## Values of maximum atomic spin moment, substitution energy and distance to the site's neighbours calculated for gallium-doped crystals

For 11 gallium-doped crystals, the maximum atomic spin moment, substitution energy and distance to the site's neighbours were calculated with r2SCAN. The calculations were performed with the unnamed code, and the results are collected in the table.

| crystal | crystal structure | defect | max. spin moment of an atom (μB) | substitution energy (eV) | mean distance to neighbours (Å) |
|---|---|---|---|---|---|
| In2Si2O7 | Fd-3m | Ga-doped, cell of 44 atoms | 0.11 | 4.63 | 1.96 |
| CN | Pnnm | Ga-doped, cell of 64 atoms | 0.16 | 4.23 | 1.78 |
| Y2C3N6 | C2/m | Ga-doped, cell of 33 atoms | 0.29 | 3.58 | 1.72 |
| SnO2 | Pbcn | Ga-doped, cell of 24 atoms | 0.43 | 1.90 | 2.00 |
| CdSnO3 | Pnma | Ga-doped, cell of 40 atoms | 0.13 | 1.88 | 2.01 |
| AlFeCo2 | Heusler | Ga-doped, cell of 32 atoms | 2.95 | 0.56 | 2.46 |
| Ti3Pb2O8 | C2/m | Ga-doped, cell of 26 atoms | 0.35 | 0.46 | 1.85 |
| NbAlCo2 | Heusler | Ga-doped, cell of 32 atoms | 1.19 | 0.45 | 2.58 |
| In2CoAu2 | P3m1 | Ga-doped, cell of 30 atoms | 1.73 | 0.13 | 2.85 |
| MnCo2Ge | Heusler | Ga-doped, cell of 32 atoms | 3.22 | 0.10 | 2.48 |
| BiFeO3 | R3c | Ga-doped, cell of 40 atoms | 3.91 | -0.73 | 2.01 |

The substitution energy is highest for Ga-doped In2Si2O7 (4.63 eV) and lowest for Ga-doped BiFeO3 (-0.73 eV). Where the maximum atomic spin moment is larger, the substitution energy is mostly lower. An exception to this trend is Ga-doped Y2C3N6: its maximum atomic spin moment is larger than that of Ga-doped CdSnO3 (0.29 μB vs 0.13 μB), yet its substitution energy is higher (3.58 eV vs 1.88 eV). Only neutral defects were considered, with energies referenced to the pure elements as the source and sink of atoms.